Nitrogen-doped crystals and their substitution energy and density of states near the Fermi level

This section reports the substitution energy and density of states near the Fermi level of 15 nitrogen-doped crystals. The values were computed at the PBEsol level using Quantum ESPRESSO.

| crystal | crystal structure | defect | substitution energy (eV) | DOS within 0.4 eV of the Fermi level (states/eV per atom) |
|---|---|---|---|---|
| Ge7C | P-43m | N-doped, cell of 32 atoms | -0.4 | 0.161 |
| Re2MoO9 | Cmmm | N-doped, cell of 24 atoms | 3.6 | 0.225 |
| YC2 | I4/mmm | N-doped, cell of 24 atoms | -1.4 | 0.253 |
| Mg2Ag2CO | R3m | N-doped, −0.8% biaxial strain in the (0001) plane, cell of 24 atoms | -2.9 | 0.275 |
| CdO | rock salt | N-doped, cell of 32 atoms | 4.4 | 0.297 |
| SrPd3O4 | Pm-3n | N-doped, cell of 32 atoms | 2.8 | 0.301 |
| Ta2NbC3 | I4/mmm | N-doped, cell of 30 atoms | -1.1 | 0.327 |
| Nb2AlC | P6_3/mmc | N-doped, cell of 32 atoms | -1.1 | 0.363 |
| TiNbS4 | Cmmm | N-doped, cell of 24 atoms | 0.8 | 0.390 |
| LaO | rock salt | N-doped, cell of 32 atoms | 2.7 | 0.439 |
| IrRuO4 | Cmmm | N-doped, −1.5% biaxial strain in the (100) plane, cell of 24 atoms | 1.9 | 0.479 |
| RhO2 | P4_2/mnm | N-doped, cell of 24 atoms | 2.2 | 0.531 |
| OsO2 | P4_2/mnm | N-doped, cell of 24 atoms | 1.8 | 0.568 |
| Ti3C2F | P-4m2 | N-doped, cell of 24 atoms | -2.3 | 0.711 |
| CuO | wurtzite | N-doped, cell of 36 atoms | 2.4 | 1.000 |

In this table, the substitution energy and the density of states near the Fermi level show no clear relation. The density of states near the Fermi level ranges from 0.161 states/eV per atom for N-doped Ge7C to 1.000 states/eV per atom for N-doped CuO.

The defect energies are for neutral defects. They refer to atoms exchanged with the pure elements.